## Computed mean nearest-neighbour distance, Debye temperature and longitudinal speed of sound of crystals of space group Amm2

For 7 crystals of space group Amm2, we calculated the mean nearest-neighbour distance, Debye temperature and longitudinal speed of sound with SevenNet-l3i5, using SevenNet 0.13.0. The results are given below.

<table>
<tr><th>crystal</th><th>mean nearest-neighbour distance (Å)</th><th>elastic Debye temperature (K)</th><th>longitudinal speed of sound (km/s)</th></tr>
<tr><td>B4SbP3</td><td>2.01</td><td>673.7</td><td>8.75</td></tr>
<tr><td>Al4SbP3</td><td>2.42</td><td>396.4</td><td>6.16</td></tr>
<tr><td>Ga4SbP3</td><td>2.42</td><td>319.0</td><td>4.85</td></tr>
<tr><td>CsHf2AlS5O</td><td>2.32</td><td>289.1</td><td>4.57</td></tr>
<tr><td>Pd4Pt2Si2Ge</td><td>2.47</td><td>225.1</td><td>4.27</td></tr>
<tr><td>In4SbP3</td><td>2.62</td><td>246.1</td><td>4.04</td></tr>
<tr><td>Zn3CdTe2SeS</td><td>2.53</td><td>209.9</td><td>3.81</td></tr>
</table>

A higher Debye temperature is, in most cases, accompanied by a higher longitudinal speed of sound. The trend does not hold for In4SbP3 and Pd4Pt2Si2Ge. Although the Debye temperature of In4SbP3 is higher (246.1 K compared with 225.1 K), its longitudinal speed of sound is lower, at 4.04 km/s against 4.27 km/s.